The table below lists maximum shift of a host atom and outward shift of the neighbours for 7 point defects in crystals that contain silicon. All values were calculated with PBE in VASP.

| crystal | crystal structure | defect | max. shift of a host atom (Å) | mean outward shift of neighbours (Å) |
|---|---|---|---|---|
| ZrHfSi2O8 | I-4m2 | O vacancy (site 1 of 2), cell of 35 atoms | 0.22 | -0.21 |
| Hf2SiSnO8 | I-4m2 | Sn-on-Hf antisite (8-fold site), cell of 24 atoms | 0.07 | 0.02 |
| ZrPtSi | Pnma | Si-on-Pt antisite, cell of 24 atoms | 0.22 | 0.01 |
| SiC | P3m1 | C-on-Si antisite (site 1 of 5), cell of 40 atoms | 0.21 | -0.18 |
| SiGe3Sn2N8 | C2 | N vacancy (site 2 of 4), cell of 27 atoms | 0.33 | -0.11 |
| SiGe2Sn | Cm | Ge-on-Si antisite (site 3 of 3), cell of 24 atoms | 0.05 | 0.05 |
| SiGeN2O | Cm | O vacancy (next to 2 Si), cell of 29 atoms | 0.23 | -0.23 |

- The N vacancy in SiGe3Sn2N8 has the largest maximum shift of a host atom in the table, at 0.33 Å. The Ge-on-Si antisite in SiGe2Sn has the smallest, at 0.05 Å.
- Sorting by outward shift of the neighbours roughly reverses the order by maximum shift of a host atom. A larger outward shift of the neighbours mostly means a smaller maximum shift of a host atom.
- The N vacancy in SiGe3Sn2N8 and the O vacancy in ZrHfSi2O8 go against this. The N vacancy in SiGe3Sn2N8 has the larger outward shift of the neighbours (-0.11 Å against -0.21 Å), yet its maximum shift of a host atom is larger: 0.33 Å against 0.22 Å.